### Crystals that contain hafnium: minimum direct gap and volume per atom

For 12 crystals that contain hafnium, the minimum direct gap and volume per atom given below were calculated at the PBE level using Quantum ESPRESSO 7.5. A slight overestimate of volume is typical of PBE, and the densities are accordingly somewhat lower than measured.

```
crystal	minimum direct gap (eV)	volume per atom (Å³)
Cs2HfI3Cl3 (R3m)	2.699	43.072
HfSe2 (I-42d)	2.266	35.607
Sr2HfSi2O8 (P4bm)	3.903	14.725
SrHfN2 (R-3m)	0.945	14.505
Sr3ZrHf2O9 (P4/mmm)	3.804	14.333
BaCaHf2O6 (I-42m)	4.198	14.044
BaSrHfTiO6 (Pmmm)	2.446	13.586
ZrHfO4 (P2_1/c)	3.720	12.953
LiLaHfTiO6 (F-43m)	2.452	12.774
Hf3Si3N8 (R3)	2.781	11.926
ZrHf3O8 (I-42m)	4.586	11.387
HfSi4GeN8 (I-4)	2.368	10.970
```

Among the crystals listed, Cs2HfI3Cl3 has the largest volume per atom (43.072 Å³) and HfSi4GeN8 the smallest (10.970 Å³). The minimum direct gap and the volume per atom of these crystals do not appear to be related in any systematic way. Averaged over the 7 crystals that contain oxygen, the volume per atom is 13.400 Å³. For the remaining crystals the mean is 23.216 Å³.